# Calculated mean nearest-neighbour distance, minimum direct gap and interlayer binding energy of sheets that contain gallium

Calculated with r2SCAN+D3(BJ) in VASP, the mean nearest-neighbour distance, minimum direct gap and interlayer binding energy of 7 sheets that contain gallium are set out below.

```
crystal                           form  mean nearest-neighbour distance (Å)  minimum direct gap (eV)  binding energy of the two layers (J/m²)
Ga2TeSe  turned 180°, Se over a hollow                                 2.50                      1.4                                   0.2481
GaInSeS        turned 180°, Se over In                                 2.49                      1.7                                   0.2526
GaS                 parallel, S over S                                 2.33                      3.0                                   0.1706
GaSe     turned 180°, Se over a hollow                                 2.44                      2.1                                   0.2511
GaInSe2           parallel, Se over Se                                 2.55                      1.7                                   0.1600
GaInS2          turned 180°, S over In                                 2.43                      1.9                                   0.2566
GaInTe2        turned 180°, Te over In                                 2.68                      1.3                                   0.2370
```

- There is a general tendency for a larger minimum direct gap to be accompanied by a smaller mean nearest-neighbour distance.
- Compare GaSe with GaInS2: the minimum direct gap is 2.1 eV for GaSe and 1.9 eV for GaInS2, so larger for GaSe, whereas the mean nearest-neighbour distance of GaSe, 2.44 Å, is larger than that of GaInS2, 2.43 Å.
- For the 3 crystals that contain sulfur, the minimum direct gap averages 2.2 eV. The remaining entries average 1.6 eV.
- The largest minimum direct gap in the table belongs to GaS, at 3.0 eV, and the smallest to GaInTe2, at 1.3 eV.